Work function and density of states near the Fermi level computed for films with (10-10) faces

This file covers 9 films with (10-10) faces. Their work function and density of states near the Fermi level are results of calculations with LDA in SIESTA 5.4.2, not measured values. All calculations start from structures previously relaxed with r2SCAN.

| crystal | crystal structure | film | work function (eV) | DOS within 0.2 eV of the Fermi level (states/eV per atom) |
|---|---|---|---|---|
| Al5Mo(10-10) | P6_322 | 12.7 Å | 4.051 | 0.340 |
| YZrN2(10-10) | R-3m | 9.5 Å | 3.278 | 0.409 |
| ZrVN2(10-10) | R-3m | 5.4 Å | 3.587 | 0.485 |
| RhPb(10-10) | P6/mmm | 16.4 Å | 4.147 | 0.528 |
| VMoN2(10-10) | P-3m1 | 4.8 Å | 4.763 | 0.578 |
| Ir3W(10-10) | P6_3/mmc | 9.5 Å | 5.111 | 0.629 |
| NiSe(10-10) | NiAs type | 12.7 Å | 5.166 | 0.730 |
| Ti6NO(10-10) | P-31c | 8.9 Å | 2.740 | 0.909 |
| Sc2Al(10-10) | P6_3/mmc | 16.8 Å | 3.317 | 1.162 |

Within the present data, the density of states near the Fermi level gives little indication of the work function. Of the crystals listed, Sc2Al(10-10) has the highest density of states near the Fermi level (1.162 states/eV per atom) and Al5Mo(10-10) the lowest (0.340 states/eV per atom).